Calculated density and mean nearest-neighbour distance of crystals of space group P-6m2

The table lists the density and mean nearest-neighbour distance of 15 crystals of space group P-6m2, calculated with PBE in GPAW.

```
crystal       density (g/cm³)  mean nearest-neighbour distance (Å)
Mg2Zn                   3.156                                 2.92
Ni4Te3Se                8.151                                 2.60
Cs2Zn2Br3Cl3            3.865                                 2.80
MgCo6P4                 6.603                                 2.28
TaCr5N6                 8.415                                 2.05
Ca2BiBr                 4.457                                 3.21
Hf6AlSiC4              10.772                                 2.38
TaCdSe2                 7.824                                 2.71
TiAl                    3.680                                 2.82
KBa2AsBr2               3.849                                 3.33
VIn2CS                  5.533                                 2.45
Ni4Si3Ge3               6.309                                 2.38
TaNbGaCo3              10.807                                 2.50
Cu6TeC                  7.415                                 2.21
VWB4                    8.722                                 1.91
```

In most cases the mean nearest-neighbour distance is smaller where the density is higher. For TaNbGaCo3 and Cu6TeC the trend does not hold: TaNbGaCo3 has the higher density (10.807 g/cm³, 7.415 g/cm³ for Cu6TeC), and its mean nearest-neighbour distance of 2.50 Å is larger than the 2.21 Å of Cu6TeC. Measured volumes are usually slightly smaller than those from PBE, which makes the computed densities slightly too low.